### Volume per atom and density of crystals of space group P-6 from calculation

We calculate the volume per atom and density of 11 crystals of space group P-6 with LDA, using CP2K, and collect the results in the table below. The formula alone fixes the mean atomic mass, so this column does not come from the calculations.

| crystal | mean atomic mass (u) | volume per atom (Å³) | density (g/cm³) |
|---|---|---|---|
| LaYH6O6 | 24 | 8.8 | 4.446 |
| Ni6Si2Ge | 53 | 10.6 | 8.341 |
| Si3Ge3N8 | 30 | 11.0 | 4.455 |
| V3Ga3N8 | 34 | 12.6 | 4.454 |
| Si4GeC7 | 22 | 13.0 | 2.866 |
| Si4SnC7 | 26 | 13.3 | 3.285 |
| Si4PbC7 | 34 | 13.4 | 4.159 |
| Zr3Si3P8 | 43 | 18.4 | 3.904 |
| V3Ga3P8 | 44 | 19.2 | 3.762 |
| Ca3Ag3As2P | 69 | 19.6 | 5.895 |
| Ca3Ag3Bi2P | 99 | 22.5 | 7.310 |

As the mean atomic mass rises, the density tends to rise too. V3Ga3P8 and Si3Ge3N8 go against the tendency. The mean atomic mass of V3Ga3P8 is higher (44 u, compared with 30 u), and still its density is lower: 3.762 g/cm³ compared with 4.455 g/cm³. Although the atoms of V3Ga3P8 are heavier, it is the less dense of the two, because they take up more room: 19.2 Å³ per atom against 11.0 Å³ for Si3Ge3N8.